All of the numbers in the following table come from calculations with PBE, run in Quantum ESPRESSO 7.5. They give the work function and density of states near the Fermi level of 10 films that contain indium.

```json
[
  {"crystal": "InCuHg2P2(001)", "crystal structure": "–", "film": "7 Å, Hg at the surface", "work function (eV)": 4.94, "DOS within 0.2 eV of the Fermi level (states/eV per atom)": 0.512},
  {"crystal": "InP(001)", "crystal structure": "rock salt", "film": "8.3 Å", "work function (eV)": 4.77, "DOS within 0.2 eV of the Fermi level (states/eV per atom)": 0.594},
  {"crystal": "InAg3(111)", "crystal structure": "Cu3Au type", "film": "9.8 Å", "work function (eV)": 4.36, "DOS within 0.2 eV of the Fermi level (states/eV per atom)": 0.417},
  {"crystal": "Li2InAgO2(110)", "crystal structure": "–", "film": "9 Å, Ag at the surface", "work function (eV)": 4.29, "DOS within 0.2 eV of the Fermi level (states/eV per atom)": 0.197},
  {"crystal": "InSn(110)", "crystal structure": "P4/mmm", "film": "4.7 Å", "work function (eV)": 4.27, "DOS within 0.2 eV of the Fermi level (states/eV per atom)": 0.709},
  {"crystal": "Li2InPt3(11-20)", "crystal structure": "–", "film": "8 Å, In at the surface", "work function (eV)": 4.26, "DOS within 0.2 eV of the Fermi level (states/eV per atom)": 0.484},
  {"crystal": "InAu2Sn2Bi(110)", "crystal structure": "–", "film": "9 Å, Bi at the surface", "work function (eV)": 4.12, "DOS within 0.2 eV of the Fermi level (states/eV per atom)": 0.540},
  {"crystal": "ZnIn2(101)", "crystal structure": "I4/mcm", "film": "6.5 Å", "work function (eV)": 4.05, "DOS within 0.2 eV of the Fermi level (states/eV per atom)": 0.537},
  {"crystal": "InCuAuSn(10-10)", "crystal structure": "–", "film": "8 Å, In at the surface", "work function (eV)": 3.92, "DOS within 0.2 eV of the Fermi level (states/eV per atom)": 0.362},
  {"crystal": "Ba2InBi(010)", "crystal structure": "Amm2", "film": "8.0 Å", "work function (eV)": 2.92, "DOS within 0.2 eV of the Fermi level (states/eV per atom)": 0.979}
]
```

The density of states near the Fermi level and the work function do not seem to follow each other in any clear way for the crystals listed.